## Computed formation energy and density of states near the Fermi level of crystals of space group P4/mmm

The table lists the formation energy and density of states near the Fermi level of 6 crystals of space group P4/mmm, calculated with rev-vdW-DF2 in Quantum ESPRESSO. The mean atomic mass follows from the formula alone and does not depend on the calculations.

```json
[
  {"crystal": "CdSiF6", "formation energy (eV/atom)": -2.38, "mean atomic mass (u)": 32, "DOS within 0.2 eV of the Fermi level (states/eV per atom)": 0.1},
  {"crystal": "Cd4Se3S", "formation energy (eV/atom)": -0.51, "mean atomic mass (u)": 90, "DOS within 0.2 eV of the Fermi level (states/eV per atom)": 0.3},
  {"crystal": "Hg3SnS4", "formation energy (eV/atom)": -0.24, "mean atomic mass (u)": 106, "DOS within 0.2 eV of the Fermi level (states/eV per atom)": 0.3},
  {"crystal": "Cd2TeSe", "formation energy (eV/atom)": -0.37, "mean atomic mass (u)": 108, "DOS within 0.2 eV of the Fermi level (states/eV per atom)": 0.3},
  {"crystal": "TaNbMo2", "formation energy (eV/atom)": -0.16, "mean atomic mass (u)": 116, "DOS within 0.2 eV of the Fermi level (states/eV per atom)": 0.6},
  {"crystal": "TaNbRu2", "formation energy (eV/atom)": -0.27, "mean atomic mass (u)": 119, "DOS within 0.2 eV of the Fermi level (states/eV per atom)": 0.9}
]
```

The highest density of states near the Fermi level in the set belongs to TaNbRu2, at 0.9 states/eV per atom, while CdSiF6 has the lowest density of states near the Fermi level, at 0.1 states/eV per atom. Where the mean atomic mass is higher, the density of states near the Fermi level is usually higher too. For the 3 crystals that contain cadmium, the mean density of states near the Fermi level is 0.2 states/eV per atom. The remaining crystals average 0.6 states/eV per atom.